Minimum direct gap and surface energy of films that contain hydrogen

The table below lists the minimum direct gap and surface energy of 14 films that contain hydrogen, all calculated with r2SCAN in VASP.

| crystal | crystal structure | film | minimum direct gap (eV) | surface energy (J/m²) |
|---|---|---|---|---|
| SrH2(110) | fluorite | 8.3 Å | 2.041 | 0.53 |
| LaHS(100) | P4/nmm | 16.3 Å | 0.875 | 1.03 |
| CdHClO(11-20) | P6_3mc | 7.3 Å | 3.580 | 0.47 |
| Li4PH(001) | I4_1/a | 6.0 Å | 2.008 | 0.73 |
| H4NF(10-10) | P6_3mc | 11.3 Å | 6.486 | 0.20 |
| LiH(001) | rock salt | 22.1 Å | 3.259 | 0.39 |
| CsH(110) | CsCl type | 15.8 Å | 3.205 | 0.20 |
| AgHF2(11-20) | R-3m | 7.4 Å | 2.353 | 0.24 |
| H4BrN(110) | P-43m | 14.0 Å | 4.396 | 0.21 |
| CaH2(010) | Pnma | 8.8 Å | 3.908 | 0.73 |
| InHO2(100) | Pmn2_1 | 5.0 Å | 1.923 | 1.50 |
| NaHO(010) | P2_1/m | 11.8 Å | 3.309 | 0.52 |
| YH2Cl(11-20) | P6/mmm | 15.2 Å | 1.395 | 0.57 |
| NaH(001) | rock salt | 14.3 Å | 4.448 | 0.26 |

Where the minimum direct gap is larger, the surface energy is usually lower. CaH2(010) and AgHF2(11-20) do not fit the pattern. The minimum direct gap of CaH2(010), 3.908 eV, is larger than that of AgHF2(11-20), 2.353 eV, but its surface energy is higher: 0.73 J/m² versus 0.24 J/m². The 3 crystals that contain oxygen have a mean surface energy of 0.83 J/m², against 0.46 J/m² for the rest.